**Maximum zone-centre phonon frequency without LO shift, elastic constant C13 and Young's modulus of crystals that contain oxygen**

Below are the maximum zone-centre phonon frequency without LO shift, elastic constant C13 and Young's modulus for 9 crystals that contain oxygen, calculated with PBEsol as implemented in SIESTA.

```
crystal    structure  max. phonon at Γ, no LO shift (cm⁻¹)  C13 (GPa)  Young's modulus (GPa)
HfNbO4         I-4m2                                   624        156                     68
CoPdSeO          R3m                                   586        127                     96
Li6BrClO2     P4/mmm                                   597         31                    100
Y2O3           P-3m1                                   508        101                    138
SnPbSO2       P4/mmm                                   609         32                    145
LiNbO3           R3c                                   875         72                    167
Sc3BiO6           R3                                   647        100                    178
AlInO3           R32                                   678        115                    231
WO3           P6/mmm                                   982         30                    289
```

The maximum zone-centre phonon frequency without LO shift spans from 508 cm⁻¹ for Y2O3 up to 982 cm⁻¹ for WO3. As a rough rule in this table, the maximum zone-centre phonon frequency without LO shift is higher for crystals whose Young's modulus is higher, although not every pair follows it. One pair that goes against the trend is Y2O3 and HfNbO4. The Young's modulus is 138 GPa for Y2O3 and 68 GPa for HfNbO4, while the maximum zone-centre phonon frequency without LO shift is 508 cm⁻¹ and 624 cm⁻¹, so the maximum zone-centre phonon frequency without LO shift of Y2O3 is lower despite its higher Young's modulus.